Band gap and density of crystals of space group Immm that contain chlorine

For 12 crystals of space group Immm that contain chlorine, the band gap and density were calculated with PBEsol in VASP, and the results are collected in the table.

\begin{tabular}{lrr}
\hline
crystal & band gap (eV) & density (g/cm³) \\
\hline
K4NaCl5 & 4.966 & 2.1 \\
Na3BrCl2 & 4.417 & 2.6 \\
Na5Br2Cl3 & 4.207 & 2.7 \\
Cs3BrCl2 & 4.473 & 3.5 \\
Rb2CdI3Cl & 1.874 & 4.2 \\
Ca2Hf2SiCl5 & 0.000 & 4.8 \\
Ca2Hf2SnCl5 & 0.000 & 5.2 \\
Ba2Hf2SiCl5 & 0.000 & 5.5 \\
Cu5Br2Cl3 & 0.276 & 5.8 \\
Ag3SCl2 & 0.000 & 6.2 \\
Ag5Br2Cl3 & 0.593 & 6.3 \\
Au5Br2Cl3 & 0.000 & 9.7 \\
\hline
\end{tabular}

Along Cu5Br2Cl3 0.276 eV, Ag5Br2Cl3 0.593 eV, Au5Br2Cl3 0.000 eV, one element changes down a single group, and the band gap goes up and down rather than in one direction. As a rule, a higher density goes with a smaller band gap, though the pattern is not strict. Ag5Br2Cl3 and Ca2Hf2SiCl5 go against this tendency. The density of Ag5Br2Cl3 is higher (6.3 g/cm³ against 4.8 g/cm³), while its band gap is larger: 0.593 eV against 0.000 eV. A mean band gap of 4.530 eV is found for the 3 crystals that contain sodium, against 0.802 eV for all other entries.